For 14 crystals of space group P-6m2, the density, density of states near the Fermi level and mean nearest-neighbour distance were calculated with PBEsol, using Quantum ESPRESSO, and the results are collected in the following table. It should be kept in mind that the mean atomic mass depends only on the formula and is not a computed result.

```
crystal,mean atomic mass (u),density (g/cm³),DOS within 0.2 eV of the Fermi level (states/eV per atom),mean nearest-neighbour distance (Å)
Ti4AlGaC2,39,4.808,0.33,2.277
ZrHfNb2N4,64,9.690,0.37,2.211
Nb5CN4,53,8.223,0.30,2.209
ZnCoO2,39,5.862,0.49,1.940
Sr2TlAsCl2,88,4.686,0.64,3.089
ScTi6Ta,64,6.091,1.09,2.866
ZrTa4N5,89,13.527,0.22,2.213
Co4SiGe,56,8.727,0.93,2.297
Li6SeC,17,2.117,0.10,2.176
NbMo2CN2,54,8.819,0.29,2.177
Co3Si2,47,6.738,0.93,2.250
Cu6PtRh,85,11.617,0.58,2.553
NiRu5,94,12.088,0.95,2.579
TiNbC2,41,5.533,0.29,2.096
```

The highest density of states near the Fermi level in the table is found for ScTi6Ta, at 1.09 states/eV per atom, and the lowest density of states near the Fermi level for Li6SeC, at 0.10 states/eV per atom. Crystals with a higher density of states near the Fermi level are generally found to have a larger mean nearest-neighbour distance as well, although the trend is not followed in every case. Exceptions do occur. For ZnCoO2, a density of states near the Fermi level of 0.49 states/eV per atom is found together with a mean nearest-neighbour distance of 1.940 Å, and for ZrTa4N5, a density of states near the Fermi level of 0.22 states/eV per atom together with a mean nearest-neighbour distance of 2.213 Å. Thus ZnCoO2 has the higher density of states near the Fermi level, but its mean nearest-neighbour distance is smaller. The table may be divided into the 5 crystals that contain carbon and the others. The mean density of states near the Fermi level is 0.26 states/eV per atom in the first group and 0.69 states/eV per atom in the second.